The table below lists the minimum direct gaps of 14 crystals that contain aluminium, calculated with PBEsol in SIESTA. All structures were relaxed with r2SCAN before these calculations were carried out. Unlike the other columns, the mean atomic mass is taken from the formula rather than from the calculations.

| crystal | minimum direct gap (eV) | mean atomic mass (u) |
|---|---|---|
| Al3Ga4Sb7 (R3m) | 0.4 | 86.58 |
| AlInAsP (R3m) | 0.9 | 61.92 |
| Al5As3P2 (Imm2) | 1.2 | 42.16 |
| Al3GaP4 (Cm) | 1.8 | 34.32 |
| AlAgO2 (R-3m) | 1.9 | 41.71 |
| AlAs (zinc blende) | 2.1 | 50.95 |
| Al2CO (I-42d) | 2.2 | 20.49 |
| LaLu2AlO6 (Pmn2_1) | 3.4 | 61.18 |
| LaYAl2O6 (I-42m) | 3.6 | 37.78 |
| SrHfAl2O6 (R32) | 3.8 | 41.61 |
| Al2O3 (Cmc2_1) | 4.2 | 20.39 |
| ScAlO3 (R32) | 4.4 | 23.99 |
| YSc2AlO6 (R-3) | 4.5 | 30.18 |
| Al2O3 (R-3c) | 6.2 | 20.39 |

Of all entries, Al2O3 (R-3c) has the largest minimum direct gap, at 6.2 eV, while Al3Ga4Sb7 has the smallest minimum direct gap, at 0.4 eV. Where a crystal has a larger minimum direct gap than another, its mean atomic mass is in most cases lower.

Exceptions exist, such as LaLu2AlO6 compared with Al3GaP4. The minimum direct gap of LaLu2AlO6 (3.4 eV) is larger than that of Al3GaP4 (1.8 eV), but its mean atomic mass (61.18 u) is higher than 34.32 u. When only the 9 crystals that contain oxygen are considered, the mean minimum direct gap is 3.8 eV. The rest average 1.3 eV. Not all of these crystals are necessarily accessible in practice. Such calculations cannot show this, and some of the structures are hypothetical.